The density of states near the Fermi level, volume per atom and Fermi velocity given here for 16 crystals with the Heusler structure that contain tin are results of LDA calculations run in GPAW.

```
crystal  DOS within 0.2 eV of the Fermi level (states/eV per atom)  volume per atom (Å³)  mean Fermi velocity (×10⁵ m/s)
LuPd2Sn                                                        0.4                 17.59                            5.66
ScNi2Sn                                                        0.6                 14.18                            3.80
LuRu2Sn                                                        1.1                 16.38                            2.73
CuAg2Sn                                                        0.2                 16.35                           12.03
LiPd2Sn                                                        0.4                 14.84                            8.77
Ag2PdSn                                                        0.3                 16.76                            9.50
ZrNi2Sn                                                        0.5                 14.61                            3.90
YAg2Sn                                                         0.3                 19.88                            8.38
FeOs2Sn                                                        1.2                 14.29                            2.72
MnRu2Sn                                                        0.7                 14.14                            2.77
ScPt2Sn                                                        0.5                 16.95                            6.35
MnAu2Sn                                                        0.3                 17.40                            6.96
LuNi2Sn                                                        0.6                 15.12                            4.04
ScPd2Sn                                                        0.5                 16.61                            4.88
FeIr2Sn                                                        1.5                 14.56                            1.73
TiPd2Sn                                                        0.6                 15.79                            3.40
```

YAg2Sn has the largest volume per atom in the set, 19.88 Å³, while MnRu2Sn has the smallest volume per atom, 14.14 Å³. Crystals with a higher density of states near the Fermi level tend to have a smaller volume per atom. An exception appears when LuRu2Sn is compared with ZrNi2Sn. With a density of states near the Fermi level of 1.1 states/eV per atom against 0.5 states/eV per atom, LuRu2Sn has the higher density of states near the Fermi level, while its volume per atom (16.38 Å³) is larger than that of ZrNi2Sn (14.61 Å³). Crystals that contain silver, 3 in number, have a mean volume per atom of 17.66 Å³, while the rest average 15.57 Å³.